Crystals of space group C2/m, calculated density, mean nearest-neighbour distance and density of states near the Fermi level

The table lists density, mean nearest-neighbour distance and density of states near the Fermi level for 18 crystals of space group C2/m, calculated with PBE in VASP 6.6.1. The mean atomic mass column comes from the formula, not from the calculations.

```
crystal       mean atomic mass (u)  density (g/cm³)  mean nearest-neighbour distance (Å)  DOS within 0.2 eV of the Fermi level (states/eV per atom)
BaSb2                       126.95            5.642                                3.245                                                        0.3
Hf5CN4                       96.05           13.463                                2.254                                                        0.3
LaTaFe4Si4                   65.56            7.543                                2.366                                                        0.8
Co2Ru                        72.98           10.183                                2.517                                                        1.6
Pd3Pt2                      141.88           15.314                                2.779                                                        2.0
TaNbAl6                      54.47            5.665                                2.723                                                        0.1
Ta4Nb2N3                    105.74           13.001                                2.158                                                        0.4
InAuS2                       93.98            7.426                                2.601                                                        0.3
Ga2In3Te3Se2                102.46            6.254                                2.916                                                        0.4
ZrRuPb2O6                    70.27            8.647                                2.140                                                        0.3
LuNiAg2O4                    64.17            7.805                                2.037                                                        0.2
Ni3Ag2Sn2                    89.89            8.463                                2.597                                                        0.6
Al4Ni3                       40.57            4.657                                2.417                                                        0.5
Ti4CN3                       30.69            5.236                                2.124                                                        0.4
FeAu3                       161.69           16.075                                2.781                                                        0.7
Pt2RhTe6                    139.85            9.104                                2.686                                                        0.2
Al5Co2Pt3                    83.80           10.267                                2.529                                                        0.4
Au5Pt                       196.66           18.663                                2.887                                                        0.3
```

A larger mean nearest-neighbour distance generally goes with a higher mean atomic mass here, though not in every case. Compare TaNbAl6 and Ta4Nb2N3. TaNbAl6 has a larger mean nearest-neighbour distance (2.723 Å vs 2.158 Å), but its mean atomic mass is lower: 54.47 u vs 105.74 u.